Calculated values of the lattice parameter a and band gap are reported for 14 crystals of space group I4mm that contain oxygen. All calculations were performed with CP2K 2026.2 at the PBE level. Calculations of this kind do not indicate whether all of the listed crystals can be prepared, and some have been proposed only in theory.

```
crystal,a (Å),band gap (eV)
VWO5,5.1112,0.0
GaBiTeO2,3.7918,0.0
SrTi2PbO6,5.5556,2.0
RuWO5,5.2595,0.0
IrWO5,5.2660,0.0
CaTi2PbO6,5.4058,2.1
NbWO5,5.2759,0.0
NbAlPb2O6,5.6013,2.6
CaHfCuO4,3.7715,0.0
MgTi2PbO6,5.3806,2.2
Sr3HfTiO7,4.0458,1.8
KLaRuO4,3.9180,0.0
Rb2TaNbO6,5.4304,1.8
BaSrRuO4,3.9590,0.0
```

- Among the crystals listed, NbAlPb2O6 exhibits the largest lattice parameter a, at 5.6013 Å, while CaHfCuO4 exhibits the smallest, at 3.7715 Å.
- A broad positive correlation between band gap and lattice parameter a is observed, with a larger band gap mostly going together with a larger lattice parameter a.
- This tendency is not followed by Sr3HfTiO7 and NbWO5. Although the band gap of Sr3HfTiO7 is larger (1.8 eV against 0.0 eV), its lattice parameter a of 4.0458 Å is smaller than the 5.2759 Å of NbWO5.
- MgTi2PbO6 and SrTi2PbO6 do not follow the tendency either. With 2.2 eV against 2.0 eV, the band gap of MgTi2PbO6 is larger, but its lattice parameter a is smaller (5.3806 Å against 5.5556 Å).
- A steady rise in lattice parameter a is observed along the series MgTi2PbO6 5.3806 Å, CaTi2PbO6 5.4058 Å, SrTi2PbO6 5.5556 Å, in which one element is exchanged for successively heavier members of the same group.